**Table of reflectance at 589 nm, mean nearest-neighbour distance and refractive index at 193 nm for crystals that contain molybdenum**

For 7 crystals that contain molybdenum, the table gives the reflectance at 589 nm, mean nearest-neighbour distance and refractive index at 193 nm as calculated with PBEsol in GPAW.

```
crystal,reflectance at 589 nm (%),mean nearest-neighbour distance (Å),refractive index at 193 nm
Mo2Si (P-31m),55,2.402,1.006
W2Mo4Si3 (C2),54,2.408,1.186
MoSi2 (P6_222),52,2.554,2.109
Mo3Si4Ge2 (C2),51,2.567,2.115
MoSiGe (P3_212),51,2.597,2.101
Mo3SiGe5 (C2),54,2.609,1.924
MoGe2 (P6_222),56,2.638,1.776
```

Where the refractive index at 193 nm is higher, the reflectance at 589 nm is mostly lower. A counterexample is MoSi2, whose refractive index at 193 nm of 2.109 is higher than the 2.101 of MoSiGe, while its reflectance at 589 nm, 52 %, is higher than the 51 % found for MoSiGe.